### Table of minimum direct gaps: crystals that contain niobium

This memo covers 12 crystals that contain niobium. Their minimum direct gaps were calculated with GPAW using PBE, and the results are tabulated below. Structural relaxation was carried out separately, with r2SCAN, prior to these calculations. The mean atomic mass is not a calculated result: it follows directly from the chemical formula.

```
crystal    structure  mean atomic mass (u)  minimum direct gap (eV)
NbAlO4         I-4m2                  30.6                     1.86
YNbO4          I-4m2                  41.0                     2.41
TaNbO5        Pmc2_1                  50.6                     2.77
Nb2O5           Pmmn                  38.0                     2.98
Nb2O5           P2/m                  38.0                     2.47
Nb2Pb4O9       P-3m1                  77.2                     2.55
CsLiNb2O6     P4/mmm                  42.2                     1.52
ScNbO4         I-4m2                  33.6                     2.35
CsKNb2O6      P4/mmm                  45.4                     1.49
CsNaNb2O6     P4/mmm                  43.8                     1.52
NbCuO3          R-3c                  40.9                     0.38
Nb2SnO6        P-3m1                  44.5                     1.35
```

Nb2O5 (Pmmn) shows the largest minimum direct gap in the table, at 2.98 eV, whilst NbCuO3 shows the smallest, at 0.38 eV. In this table there is no clear relationship between mean atomic mass and minimum direct gap.

It should be borne in mind that some of these crystals exist only on paper, and the calculations do not establish whether all of them can be made.